For 11 crystals that contain arsenic, we calculated the band gap, elastic constant C44 and Debye temperature with PBE, using the unnamed plane-wave code, and collect the results here.

| crystal | structure | band gap (eV) | C44 (GPa) | elastic Debye temperature (K) |
|---|---|---|---|---|
| LiZnAs | half-Heusler | 0.5 | 44.14 | 373.21 |
| TaAs | I4_1md | 0.0 | 91.46 | 365.46 |
| Al2SbAs | P3m1 | 0.3 | 26.41 | 318.81 |
| In2AsP | R3m | 0.0 | 24.41 | 255.95 |
| In2AsP | P3m1 | 0.0 | 22.56 | 254.16 |
| Ga2InSbAs2 | P3m1 | 0.0 | 26.57 | 252.80 |
| GaIn2SbAs2 | P3m1 | 0.0 | 22.74 | 231.55 |
| InAs | zinc blende | 0.0 | 32.58 | 230.70 |
| In2SbAs | R3m | 0.0 | 19.00 | 205.13 |
| ZrAs2S6 | P4_2/m | 0.8 | 3.91 | 169.00 |
| K6BiAs | P4/mmm | 0.3 | 11.89 | 147.79 |

Of all entries, LiZnAs has the highest Debye temperature, at 373.21 K, and K6BiAs the lowest, at 147.79 K. On the whole, entries whose Debye temperature is higher also show a higher elastic constant C44. Compare In2AsP (R3m) and InAs: In2AsP (R3m) has the higher Debye temperature, 255.95 K against 230.70 K, yet its elastic constant C44 of 24.41 GPa is lower than the 32.58 GPa found for InAs.